The table covers 10 crystals that contain aluminium. Their effective electron mass, volume per atom and effective hole mass were obtained from calculations with PBE in CP2K 2026.2.

```
crystal             electron mass (mₑ)  volume per atom (Å³)  hole mass (mₑ)
LuScAlBiO6 (R3)                  1.167                  12.6             4.1
NaAlO2 (P4_12_12)                0.425                  12.9             2.5
LaAlO3 (I4/mcm)                  0.478                  11.2             1.4
AlCuS2 (I-42d)                   0.205                  18.8             0.7
AlGa3In2N6 (Cm)                  0.123                  13.0             0.3
YAlIn2N4 (P3m1)                  0.132                  15.4             0.3
Al3GaSb2P2 (P-4m2)               0.132                  25.2             0.2
Al2Ga4As3P3 (P1)                 0.099                  22.4             0.2
AlIn3N4 (Pm)                     0.059                  14.7             0.1
Al3In4As7 (C2)                   0.028                  26.9             0.1
```

Of all entries, the volume per atom is largest for Al3In4As7, at 26.9 Å³, and smallest for LaAlO3, at 11.2 Å³. Volume per atom and effective hole mass mostly move in opposite directions in this set. AlCuS2 has a larger volume per atom than AlIn3N4, 18.8 Å³ against 14.7 Å³, but a larger effective hole mass, 0.7 mₑ against 0.1 mₑ. This runs against the trend. With almost equal volumes per atom, 12.9 Å³ and 13.0 Å³, NaAlO2 and AlGa3In2N6 still differ clearly in effective hole mass: 2.5 mₑ against 0.3 mₑ. Of the entries, 3 contain oxygen. Their mean volume per atom is 12.2 Å³, compared with 19.5 Å³ for the remainder.

PBE usually gives volumes slightly larger than measured, and so densities slightly too low.